Point defects in crystals that contain iron, change in volume per atom, maximum atomic spin moment and density of states near the Fermi level

I calculated the change in volume per atom, maximum atomic spin moment and density of states near the Fermi level of 16 point defects in crystals that contain iron with PBE in VASP 6.6.1, and the table below lists the results.

| crystal | crystal structure | defect | change in volume (%) | max. spin moment of an atom (μB) | DOS within 0.4 eV of the Fermi level (states/eV per atom) |
|---|---|---|---|---|---|
| FePd3 | Cu3Au type | Ga-doped, cell of 32 atoms | 0.2 | 3.29 | 0.990 |
| FePd | R-3m | Au-doped, cell of 32 atoms | 0.5 | 2.92 | 0.966 |
| Fe3Co2Ni | P4/mmm | Cu-doped, cell of 24 atoms | 0.3 | 2.79 | 0.938 |
| FeCo3Ni3Pt | P4mm | 8.33% Cu, −1.5% biaxial strain in the (001) plane | 0.2 | 2.75 | 1.097 |
| Fe2CoNi | P4/mmm | 25% Cu | 0.6 | 2.74 | 1.097 |
| Fe3Pt | Cu3Au type | 4.17% Co | -0.2 | 2.73 | 1.079 |
| FeNi | P4mm | 6.25% Al | 0.4 | 2.66 | 0.894 |
| Fe7Ni | Im-3m | Cu-doped, cell of 32 atoms | -0.1 | 2.55 | 0.943 |
| FeSe | NiAs type | 12.5% As | -1.3 | 2.25 | 1.111 |
| Fe3N | P6_322 | 16.7% B | 0.8 | 2.19 | 0.835 |
| Ga2FeNi5N2 | I4/mmm | 10% In | 6.2 | 2.15 | 0.551 |
| FeCoB | Fmmm | 25% C | -0.2 | 2.08 | 0.881 |
| CrFeN2 | P3m1 | 5.56% S | 1.6 | 1.75 | 0.712 |
| FeCo3S8 | R-3 | P-doped, cell of 24 atoms | -0.8 | 0.83 | 0.435 |
| FeB4 | Pnnm | 12.5% P | 15.6 | 0.66 | 0.377 |
| Zr2FeB2 | P4/mbm | 12.5% C | -1.2 | 0.51 | 0.444 |

On the whole, the maximum atomic spin moment is larger where the density of states near the Fermi level is higher. FeSe with 12.5% As does not fit this: its density of states near the Fermi level is higher than that of Cu-doped Fe3Co2Ni (1.111 states/eV per atom against 0.938 states/eV per atom), yet its maximum atomic spin moment is smaller (2.25 μB against 2.79 μB). Fe2CoNi with 25% Cu and Au-doped FePd likewise break the pattern. Of the two, Fe2CoNi with 25% Cu has the higher density of states near the Fermi level, 1.097 states/eV per atom against 0.966 states/eV per atom for Au-doped FePd. Even so, the maximum atomic spin moment I obtained for Fe2CoNi with 25% Cu, 2.74 μB, is smaller than the 2.92 μB of Au-doped FePd.